Minimum direct gap, mean nearest-neighbour distance and electron affinity of films that contain germanium

These 8 films that contain germanium are listed with their minimum direct gap, mean nearest-neighbour distance and electron affinity, which we calculated with r2SCAN in VASP 6.6.1.

| crystal | crystal structure | film | minimum direct gap (eV) | mean nearest-neighbour distance (Å) | electron affinity (eV) |
|---|---|---|---|---|---|
| GeO2(110) | I-42d | 7.2 Å | 2.90 | 1.708 | 5.5 |
| ZrSiGe2O8(010) | Cmmm | 9.6 Å | 2.44 | 1.822 | 4.7 |
| HfGeO4(100) | Cmmm | 12.9 Å | 1.75 | 1.901 | 6.5 |
| Mg2Ge(111) | antifluorite | 14.7 Å | 1.31 | 2.725 | 2.6 |
| MgGeP2(110) | I-42d | 8.2 Å | 1.28 | 2.335 | 4.3 |
| SiGe2C(11-20) | P3m1 | 7.1 Å | 0.69 | 2.046 | 4.5 |
| Si2GeSnC2(100) | I-4m2 | 3.5 Å | 0.48 | 1.954 | 3.6 |
| Ca2GeSn(010) | Amm2 | 4.6 Å | 0.25 | 2.891 | 2.7 |

The largest electron affinity belongs to HfGeO4(100), at 6.5 eV, and the smallest electron affinity to Mg2Ge(111), at 2.6 eV. Electron affinity and mean nearest-neighbour distance roughly move against each other: where the electron affinity is larger, the mean nearest-neighbour distance is mostly smaller. Take HfGeO4(100) and GeO2(110): the electron affinity is larger for HfGeO4(100) (6.5 eV against 5.5 eV), but the mean nearest-neighbour distance is larger (1.901 Å against 1.708 Å). The mean electron affinity is 5.6 eV for the 3 crystals that contain oxygen and 3.5 eV for all the others.